The lattice parameter b, density and volume per atom of crystals of space group Fmm2 that contain antimony as calculated

Using MACE with MACE-MPA-0, the lattice parameter b, density and volume per atom were calculated for 6 crystals of space group Fmm2 that contain antimony, and the table below presents them side by side. The mean atomic mass requires no calculation of the crystal at all, since it follows from the formula.

| crystal | mean atomic mass (u) | b (Å) | density (g/cm³) | volume per atom (Å³) |
|---|---|---|---|---|
| Al2Ni12BiSb | 68.06 | 10.50 | 9.2 | 12.35 |
| Al2B2SbP3 | 36.28 | 7.38 | 3.4 | 17.50 |
| Al8SbAs4PN2 | 43.52 | 7.59 | 3.7 | 19.62 |
| Al2B2Sb3P | 58.98 | 7.79 | 4.6 | 21.24 |
| Al3GaSb2As2 | 68.00 | 8.40 | 4.3 | 26.45 |
| AlGaIn2Sb2As2 | 89.96 | 8.74 | 5.0 | 29.63 |

Al2Ni12BiSb stands out with a lattice parameter b of 10.50 Å, the largest in the table, while the lattice parameter b of Al2B2SbP3, at 7.38 Å, is the smallest. Crystals with a higher mean atomic mass tend to have a larger lattice parameter b as well, although this is a tendency rather than a strict rule. A counterexample is provided by AlGaIn2Sb2As2, whose mean atomic mass of 89.96 u is higher than the 68.06 u of Al2Ni12BiSb, while its lattice parameter b (8.74 Å) is nevertheless smaller than the 10.50 Å of Al2Ni12BiSb. The 3 crystals that contain phosphorus have a mean lattice parameter b of 7.59 Å, compared with 9.21 Å for the remaining ones.